Here we collect calculated values of the defect formation energy, outward shift of the neighbours and maximum shift of a host atom for 13 point defects in crystals that contain nitrogen. Every value comes from PBEsol calculations run in VASP 6.6.1.

```
crystal	crystal structure	defect	defect formation energy (eV)	mean outward shift of neighbours (Å)	max. shift of a host atom (Å)
Al3Ga2InN6	P3m1	Al vacancy (site 3 of 3), cell of 35 atoms	9.03	0.3	0.323
Sc3GaInN5	Cm	N vacancy (next to 1 Ga and 5 Sc), cell of 29 atoms	3.54	0.1	0.135
AlGa2PN2	Cm	P-on-Al antisite (3-fold site), cell of 24 atoms	2.83	0.3	1.178
B3P2N	Imm2	B-on-P antisite, cell of 30 atoms	2.26	-0.1	0.199
Si2GeN4	Imma	Ge-on-Si antisite (4-fold site), cell of 28 atoms	2.00	0.1	0.070
ZnSiN2	R3m	Zn-on-Si antisite, cell of 28 atoms	1.87	0.2	0.234
GaIn3AsN3	P3m1	N vacancy (next to 3 Ga and 1 In), cell of 31 atoms	1.60	0.0	0.475
Sc2AlInN4	P2/m	Al-on-Sc antisite (site 2 of 2), cell of 32 atoms	1.50	-0.1	0.092
HfSi2N4	R3m	Si-on-Hf antisite (4-fold site), cell of 28 atoms	0.97	-0.2	0.236
W2MoN3	R32	N vacancy, cell of 23 atoms	0.32	0.0	0.056
Hf3TiN4	Pm-3m	Ti-on-Hf antisite, cell of 32 atoms	0.16	0.0	0.046
TaNb3N4	Pmm2	Ta-on-Nb antisite (site 1 of 3), cell of 32 atoms	0.03	0.0	0.010
HfTaCN	R3m	Hf-on-Ta antisite, cell of 28 atoms	-1.19	0.0	0.025
```

As a general trend, a crystal with a higher defect formation energy tends to have a larger maximum shift of a host atom too. The trend does not hold for the N vacancy in Sc3GaInN5 and the N vacancy in GaIn3AsN3. Although the defect formation energy of the N vacancy in Sc3GaInN5 is higher (3.54 eV against 1.60 eV), its maximum shift of a host atom of 0.135 Å is smaller than the 0.475 Å of the N vacancy in GaIn3AsN3. Of the crystals listed, the P-on-Al antisite in AlGa2PN2 has the largest maximum shift of a host atom (1.178 Å) and the Ta-on-Nb antisite in TaNb3N4 the smallest (0.010 Å).

Here the defects carry no charge, and the energies assume that atoms are exchanged with the pure elements.